**Data set of gap between filled and empty levels, defect formation energy and maximum shift of a host atom for point defects in crystals that contain indium**

The gap between filled and empty levels, defect formation energy and maximum shift of a host atom given here for 7 point defects in crystals that contain indium were obtained by calculation, using PBEsol as implemented in the unnamed code.

```
crystal      crystal structure                                             defect  gap between filled and empty levels (eV)  defect formation energy (eV)  max. shift of a host atom (Å)
ScAl2InN4                 P3m1                In-on-Sc antisite, cell of 32 atoms                                     1.401                         3.645                           0.11
GaInAg2Se4                 I-4                       Ga vacancy, cell of 31 atoms                                     0.000                         3.281                           0.23
Ga3In4AsP6                  Cm   P-on-In antisite (site 3 of 4), cell of 28 atoms                                     0.065                         2.068                           0.29
Ga2In2Sb3As                 Cm        Ga vacancy (next to 4 Sb), cell of 31 atoms                                     0.000                         2.018                           0.57
AlIn7N8                     Cm          N vacancy (site 1 of 6), cell of 31 atoms                                     0.000                         1.919                           0.43
AlIn2Cu3O6                C2/m  Al-on-Cu antisite (4-fold site), cell of 36 atoms                                     0.027                        -0.739                           0.10
AlGa2InO6                   Cm  Al-on-Ga antisite (6-fold site), cell of 30 atoms                                     1.907                        -2.852                           0.09
```

Among the crystals, 4 contain aluminium. Their mean gap between filled and empty levels is 0.834 eV, compared with 0.022 eV for the others. The gap between filled and empty levels and the maximum shift of a host atom tend to run in opposite directions here: a larger gap between filled and empty levels usually comes with a smaller maximum shift of a host atom. Not every pair follows the trend. The In-on-Sc antisite in ScAl2InN4, whose gap between filled and empty levels is larger than that of the Al-on-Cu antisite in AlIn2Cu3O6 (1.401 eV versus 0.027 eV), has a maximum shift of a host atom of 0.11 Å, which is larger than the 0.10 Å found for the Al-on-Cu antisite in AlIn2Cu3O6.